### Table of volume per atom and density for crystals that contain bismuth

For 6 crystals that contain bismuth, we calculated the volume per atom and density with LDA+U, running VASP. Here is what came out.

| crystal | structure | volume per atom (Å³) | density (g/cm³) |
|---|---|---|---|
| ScMn2BiO6 | R3 | 11.25 | 6.785 |
| GdBi | rock salt | 30.50 | 9.971 |
| LaPtBi | half-Heusler | 26.44 | 11.367 |
| YPtBi | half-Heusler | 23.99 | 11.373 |
| DyPtBi | half-Heusler | 24.07 | 13.030 |
| LuPtBi | half-Heusler | 23.22 | 13.804 |

As far as this table goes, the volume per atom and the density look unrelated. Throughout, density means mean atomic mass over volume per atom. In units of u and Å³ this ratio is converted to g/cm³ with a factor of 1.6605. None of the other crystals reaches the volume per atom of GdBi, which is 30.50 Å³, and none goes below that of ScMn2BiO6, which is 11.25 Å³.